I used MACE with MACE-MPA-0 to calculate the elastic constant C11 and elastic constant C33 of 7 crystals of three elements, and the table lists the results.

<table>
<tr><th>crystal</th><th>C11 (GPa)</th><th>C33 (GPa)</th></tr>
<tr><td>TiTa3Co8 (P-4m2)</td><td>330</td><td>311.4</td></tr>
<tr><td>Fe9NiPd2 (P4/mmm)</td><td>291</td><td>198.1</td></tr>
<tr><td>Zn6CdO7 (R3m)</td><td>179</td><td>209.2</td></tr>
<tr><td>TaSi3Ge4 (P-4m2)</td><td>98</td><td>107.5</td></tr>
<tr><td>CuAu5Sn6 (P-3m1)</td><td>90</td><td>111.8</td></tr>
<tr><td>NiSn3P4 (I-42m)</td><td>86</td><td>79.1</td></tr>
<tr><td>Cd2AsCl (R-3m)</td><td>52</td><td>66.0</td></tr>
</table>

Of the crystals in the table, TiTa3Co8 has the highest elastic constant C33 (311.4 GPa) and Cd2AsCl the lowest (66.0 GPa). Crystals with a higher elastic constant C33 mostly have a higher elastic constant C11 as well. Compared with Fe9NiPd2, Zn6CdO7 has a higher elastic constant C33, 209.2 GPa against 198.1 GPa. Its elastic constant C11, however, is lower: 179 GPa for Zn6CdO7 and 291 GPa for Fe9NiPd2.